# A table of band gap, formation energy and volume per atom for crystals that contain oxygen

In this example, VASP and PBEsol were used to calculate the band gap, formation energy and volume per atom for 9 crystals that contain oxygen, and the results are collected in the table below.

| crystal | structure | band gap (eV) | formation energy (eV/atom) | volume per atom (Å³) |
|---|---|---|---|---|
| Y4MgP4O | P-43m | 0.000 | -1.4750 | 20.949 |
| Ba3MgO4 | Pm-3m | 0.511 | -2.3343 | 18.714 |
| Cd4S3O | Pm-3m | 0.000 | -0.5541 | 18.223 |
| Ba2SrNb2O8 | R-3m | 4.383 | -2.9813 | 16.593 |
| LuNbO4 | Cmmm | 2.296 | -3.1213 | 12.689 |
| TiNbSn2O6 | P4/mmm | 0.000 | -2.1855 | 12.484 |
| Li2PbSb2O7 | I4/mmm | 0.497 | -1.6099 | 11.965 |
| Pr2TiMnO6 | Fm-3m | 0.000 | -2.9472 | 11.096 |
| MgAl4CoO8 | F-43m | 0.838 | -2.7708 | 9.477 |

Next, compare band gap and formation energy. In this table, a larger band gap usually goes along with a lower formation energy. Exceptions do occur, such as Li2PbSb2O7 compared with Pr2TiMnO6. With 0.497 eV against 0.000 eV, Li2PbSb2O7 has the larger band gap, but its formation energy (-1.6099 eV/atom) is higher than that of Pr2TiMnO6 (-2.9472 eV/atom). The 3 crystals that contain niobium have a mean formation energy of -2.7627 eV/atom. For the others, the mean is -1.9486 eV/atom. A quick scan shows that the formation energy ranges from -3.1213 eV/atom for LuNbO4 up to -0.5541 eV/atom for Cd4S3O.